Calculated degree of spin polarisation near the Fermi level and maximum atomic spin moment of crystals of space group R-3m

For 6 crystals of space group R-3m, the degree of spin polarisation near the Fermi level and maximum atomic spin moment were calculated with PBE in Quantum ESPRESSO 7.5, and the results are collected in the table. All structures used here had previously been relaxed with PBEsol.

| crystal | degree of spin polarisation (%) | max. spin moment of an atom (μB) |
|---|---|---|
| CoPd | 73.92 | 1.966 |
| Al3Co2 | 23.89 | 0.655 |
| NaNiO2 | 99.93 | 0.747 |
| Co4Rh | 47.14 | 1.765 |
| AlCo | 34.66 | 0.729 |
| InCo3BiS2 | 34.72 | 0.312 |

The maximum atomic spin moment ranges from 0.312 μB for InCo3BiS2 to 1.966 μB for CoPd. The degree of spin polarisation near the Fermi level generally follows the maximum atomic spin moment. A larger maximum atomic spin moment usually comes with a higher degree of spin polarisation near the Fermi level, though not in every case. One counterexample is CoPd, whose maximum atomic spin moment of 1.966 μB is larger than that of NaNiO2 (0.747 μB), although its degree of spin polarisation near the Fermi level, 73.92 %, is lower than the 99.93 % of NaNiO2.